The table listed the substitution energy and density of states near the Fermi level of 10 gallium-doped crystals that contain tin, calculated with r2SCAN in VASP 6.6.1.

```
crystal     crystal structure                      defect  substitution energy (eV)  DOS within 0.4 eV of the Fermi level (states/eV per atom)
GeSn6C5                  P3m1  Ga-doped, cell of 36 atoms                      -1.8                                                      0.069
Si3Ge2SnC2               P3m1  Ga-doped, cell of 32 atoms                      -1.0                                                      0.094
Si3Sn                  P2_1/m  Ga-doped, cell of 32 atoms                      -0.9                                                      0.121
Ge3Sn                    P3m1  Ga-doped, cell of 36 atoms                      -0.3                                                      0.099
RhSn2                  I4/mcm  Ga-doped, cell of 24 atoms                       0.0                                                      0.362
Nb3Sn                   Pm-3n  Ga-doped, cell of 32 atoms                       0.1                                                      1.112
Si3Ge6Sn                  R3m  Ga-doped, cell of 30 atoms                       0.1                                                      0.098
CdSnSe2                P4/mmm  Ga-doped, cell of 32 atoms                       0.4                                                      0.171
MgCu4Sn                 F-43m  Ga-doped, cell of 24 atoms                       1.0                                                      0.176
InSnO4                  I-4m2  Ga-doped, cell of 30 atoms                       2.1                                                      1.044
```

Crystals with a higher substitution energy tended to have a higher density of states near the Fermi level as well. The tendency did not hold for Ga-doped MgCu4Sn and Ga-doped Nb3Sn. With a higher substitution energy (1.0 eV against 0.1 eV), Ga-doped MgCu4Sn nevertheless had the lower density of states near the Fermi level of the two (0.176 states/eV per atom against 1.112 states/eV per atom). For the 4 crystals that contain germanium, the mean substitution energy came to -0.8 eV. The remaining crystals averaged 0.5 eV. No crystal in the table exceeded Ga-doped InSnO4 in substitution energy, which came to 2.1 eV, and none fell below Ga-doped GeSn6C5, at -1.8 eV. The defects were taken as neutral, and their energies were given for atoms exchanged with the pure elements.